Point defects in crystals that contain silicon and their change in volume per atom, distance to the site's neighbours and density of states near the Fermi level

We look at the change in volume per atom, distance to the site's neighbours and density of states near the Fermi level of 19 point defects in crystals that contain silicon. The numbers are calculated, not measured. The method is PBE, and the program is Quantum ESPRESSO.

| crystal | crystal structure | defect | change in volume (%) | mean distance to neighbours (Å) | DOS within 0.4 eV of the Fermi level (states/eV per atom) |
|---|---|---|---|---|---|
| ZrTiSi2 | Pmn2_1 | 25% Hf, −3% biaxial strain in the (001) plane | -0.228 | 2.7379 | 0.36 |
| Ti4Si7Ge | C2 | 14.3% Al | 2.104 | 2.8775 | 0.45 |
| Co2Ni3Si10 | Immm | Fe-doped, cell of 30 atoms | -0.442 | 2.3110 | 0.23 |
| TiTaSi4 | F222 | 25% Nb | 0.119 | 2.7051 | 0.29 |
| Si7Ge3C4 | R3m | 8.33% P | 4.279 | 2.3028 | 0.22 |
| SiSn | R3m | 20% Ga | 0.840 | 2.6401 | 0.25 |
| TiCoSi | P-62m | 16.7% Ge | 1.150 | 2.4948 | 0.74 |
| Sc4Ir7Si6 | Im-3m | Sb-doped, cell of 34 atoms | 1.796 | 2.6681 | 0.38 |
| Si3C | C2/m | O-doped, cell of 32 atoms | -1.015 | 1.4380 | 0.12 |
| NiSi2 | fluorite | Sb-doped, cell of 24 atoms | 4.391 | 2.4895 | 0.32 |
| Si4GeC | Cm | N-doped, cell of 36 atoms | 0.152 | 2.0486 | 0.10 |
| CoNi2RuSi8 | P4/mmm | Au-doped, cell of 24 atoms | 3.844 | 2.5546 | 0.26 |
| AlMo6Si | Pm-3 | As-doped, cell of 32 atoms | 0.369 | 2.7799 | 0.49 |
| NiRuSi4 | Cmmm | Ir-doped, +3% biaxial strain in the (110) plane, cell of 24 atoms | 0.295 | 2.4928 | 0.31 |
| SiGeSn2 | Pmm2 | 25% As, +0.5% biaxial strain in the (001) plane | -1.899 | 2.6449 | 0.33 |
| Ti2Si3Ge | C2 | 5.56% As | 0.571 | 2.7464 | 0.35 |
| Ba3Al3SiGe2 | R32 | Zn-doped, cell of 36 atoms | 0.874 | 2.5061 | 0.53 |
| TiPdSi2 | P2_1/m | 25% Sn | 8.148 | 2.9064 | 0.55 |
| PtIrSiGe | Pm | 25% Al | 0.665 | 2.6603 | 0.24 |

The range of the density of states near the Fermi level runs from 0.10 states/eV per atom for N-doped Si4GeC to 0.74 states/eV per atom for TiCoSi with 16.7% Ge. The distance to the site's neighbours and the density of states near the Fermi level tend to go together. A larger distance to the site's neighbours mostly comes with a higher density of states near the Fermi level. TiTaSi4 with 25% Nb and TiCoSi with 16.7% Ge do not fit the tendency. TiTaSi4 with 25% Nb has a larger distance to the site's neighbours (2.7051 Å, against 2.4948 Å for TiCoSi with 16.7% Ge). Its density of states near the Fermi level is lower all the same (0.29 states/eV per atom, against 0.74 states/eV per atom).